The table collects calculated minimum direct gaps for 14 crystals that contain oxygen. The method was GLLB-SC, and the program GPAW. The calculations use structures that had previously been relaxed with r2SCAN. Unlike the other columns, the mean atomic mass was not calculated but taken from the formula.

```
crystal           structure  mean atomic mass (u)  minimum direct gap (eV)
MgO2                   Pa-3                    19                     6.85
CaO2                 I4/mmm                    24                     5.44
KClO3                   R3m                    25                     7.78
V2O5                   C2/c                    26                     2.66
GeO2                 C222_1                    35                     6.55
SnSiO4                  I-4                    35                     6.72
LiIO3                  P6_3                    36                     6.24
HfSiO4                F-43m                    45                     9.50
YCuO2              P6_3/mmc                    46                     4.95
ZnSnO3                  R3c                    46                     3.22
Ba2TiSnO6              Amm2                    54                     4.62
BaZrO3     cubic perovskite                    55                     6.35
SrHfO3     cubic perovskite                    63                     7.08
Hf3SnO8               P-4m2                    65                     5.02
```

Ordering the crystals by mean atomic mass does not bring any evident order to their minimum direct gap. No crystal in the table exceeds HfSiO4 in minimum direct gap, which reaches 9.50 eV there, and none falls below V2O5, at 2.66 eV. Averaged over the 3 crystals that contain hafnium, the minimum direct gap is 7.20 eV. Over the remaining crystals it is 5.58 eV.